SevenNet 0.13.0 calculations at the SevenNet-0 level gave the density and volume per atom of the 12 crystals of space group R-3m listed here.

| crystal | density (g/cm³) | volume per atom (Å³) |
|---|---|---|
| Zr2Hf3O10 | 8.8 | 11.1 |
| FePt | 14.7 | 14.2 |
| Si3C | 2.8 | 14.3 |
| NaN3 | 1.8 | 15.3 |
| Cs2LiCoF6 | 4.6 | 16.1 |
| Au2BrO3 | 8.6 | 16.7 |
| TiCr3Cu2S8 | 4.0 | 17.4 |
| Li4GaIn2As | 4.6 | 18.0 |
| Si3Ge | 3.1 | 21.1 |
| NaAu4Sb2 | 11.0 | 22.8 |
| NaYS2 | 3.2 | 23.1 |
| SrAg4Sb2 | 7.6 | 23.9 |

The volume per atom is largest for SrAg4Sb2 (23.9 Å³) and smallest for Zr2Hf3O10 (11.1 Å³). There is no evident relation between density and volume per atom in these data. Density equals mean atomic mass over volume per atom. The factor 1.6605 converts the quotient from u/Å³ to g/cm³.